# Crystals that contain indium: band gaps

Quantum ESPRESSO calculations with BLYP supplied the band gaps of the 8 crystals that contain indium tabulated below. Relaxed structures served as input, obtained beforehand with PBE. The column of mean atomic masses is taken from the formulas and not from the calculations.

\begin{tabular}{lrrr}
\hline
crystal & structure & band gap (eV) & mean atomic mass (u) \\
\hline
AlInP2 & R3m & 1.371 & 50.94 \\
Sc3In3B2N8 & P3m1 & 0.460 & 38.31 \\
LaIn3 & Cu3Au type & 0.000 & 120.84 \\
GaIn4SbAs4 & I4mm & 0.000 & 95.05 \\
Al2InN3 & P3m1 & 1.203 & 35.13 \\
InAlN2 & Pmc2\_1 & 1.398 & 42.45 \\
ScAlGaInO6 & R3 & 3.202 & 35.25 \\
Al3In2Sb4P & R3m & 0.000 & 82.86 \\
\hline
\end{tabular}

In most cases, a crystal whose band gap is larger has a lower mean atomic mass. Compared with Sc3In3B2N8, AlInP2 has a larger band gap, 1.371 eV against 0.460 eV. Even so, its mean atomic mass of 50.94 u is higher than that of Sc3In3B2N8, 38.31 u.

As a rule, band gaps from BLYP fall below the measured ones.